**Density of states near the Fermi level and defect formation energy of point defects in crystals that contain germanium**

Below are 7 point defects in crystals that contain germanium. For each, the table gives density of states near the Fermi level and defect formation energy, calculated with PBE+D3(BJ) in VASP 6.6.1.

| crystal | crystal structure | defect | DOS within 0.4 eV of the Fermi level (states/eV per atom) | defect formation energy (eV) |
|---|---|---|---|---|
| Ge | diamond | F interstitial, cell of 33 atoms | 0.11 | −1.813 |
| Si2GeC | R3m | Ge-on-Si antisite (site 3 of 4), cell of 32 atoms | 0.16 | 0.554 |
| GeSeS | P3m1 | Se vacancy (site 1 of 2), cell of 23 atoms | 0.24 | 0.786 |
| GeSn3Se8 | C2/m | Sn vacancy (site 1 of 2), cell of 23 atoms | 0.26 | 2.963 |
| CdGe2SnTe2 | R3m | Sn-on-Te antisite (next to 3 Cd), cell of 24 atoms | 0.26 | 0.879 |
| GeSnSe4 | P-3m1 | Ge-on-Sn antisite, cell of 36 atoms | 0.29 | 0.661 |
| ZnSiGe2Te2 | R3m | Ge vacancy (next to 3 Ge and 1 Zn), cell of 23 atoms | 0.34 | 1.358 |

Compare the two ends. The Sn vacancy in GeSn3Se8 shows the highest defect formation energy, 2.963 eV. The F interstitial in Ge shows the lowest defect formation energy, −1.813 eV. Density of states near the Fermi level and defect formation energy tend to move together. Where the density of states near the Fermi level is higher, the defect formation energy is mostly higher. Take the Ge-on-Sn antisite in GeSnSe4 and the Sn vacancy in GeSn3Se8. The Ge-on-Sn antisite in GeSnSe4 has the higher density of states near the Fermi level, 0.29 states/eV per atom against 0.26 states/eV per atom. But its defect formation energy is lower, 0.661 eV against 2.963 eV. A mean defect formation energy of 1.501 eV holds for the 3 crystals that contain tin. The remaining crystals average 0.221 eV. All defects here are neutral. Energies refer to atoms exchanged with the pure elements.